For 15 films with (110) faces, the table gives the electron affinity, ionisation energy and band gap as calculated with PBEsol in SIESTA 5.4.2. Relaxation of the structures was done earlier with r2SCAN, not with the method used here.

| crystal | crystal structure | film | electron affinity (eV) | ionisation energy (eV) | band gap (eV) |
|---|---|---|---|---|---|
| ZrSiO4(110) | I4_1/amd | 7.0 Å | 3.7 | 7.69 | 3.990 |
| K2NaAlF6(110) | Fm-3m | 8.6 Å | 1.7 | 7.36 | 5.656 |
| AlN(110) | zinc blende | 6.2 Å | 3.2 | 5.73 | 2.567 |
| InAgSe2(110) | I-42d | 6.6 Å | 4.1 | 5.64 | 1.503 |
| Cd3TeSe2(110) | Cmc2_1 | 13.0 Å | 4.3 | 5.63 | 1.309 |
| AlAs(110) | zinc blende | 12.1 Å | 4.3 | 5.28 | 1.011 |
| Cs2PtH3F3(110) | Fmm2 | 6.2 Å | 2.6 | 5.16 | 2.606 |
| SiC(110) | zinc blende | 12.3 Å, H-capped | 3.4 | 5.06 | 1.693 |
| Ge(110) | Ia-3 | 4.9 Å, H-capped | 3.2 | 4.77 | 1.538 |
| MgZn4O5(110) | I4/mmm | 8.5 Å | 3.4 | 4.75 | 1.339 |
| Si(110) | Ia-3 | 7.0 Å, H-capped | 3.6 | 4.70 | 1.128 |
| SnC(110) | zinc blende | 8.9 Å, H-capped | 2.7 | 4.47 | 1.745 |
| Ba2FeBiO6(110) | Fm-3m | 8.7 Å | 4.1 | 4.41 | 0.310 |
| LaSO(110) | Cmce | 10.7 Å | 1.6 | 3.46 | 1.850 |
| BaO2(110) | I4/mmm | 10.7 Å | 0.4 | 2.77 | 2.363 |

The largest band gap belongs to K2NaAlF6(110) at 5.656 eV, the smallest band gap to Ba2FeBiO6(110) at 0.310 eV. In most cases, a crystal with a larger electron affinity has a smaller band gap.

One exception is ZrSiO4(110) compared with SnC(110): a larger electron affinity (3.7 eV against 2.7 eV), but a larger band gap (3.990 eV against 1.745 eV). InAgSe2(110) and Si(110) are another exception: InAgSe2(110) has the larger electron affinity (4.1 eV against 3.6 eV), but its band gap is larger (1.503 eV against 1.128 eV). Mean band gap: 3.078 eV for the 3 crystals that contain aluminium, 1.781 eV for the others.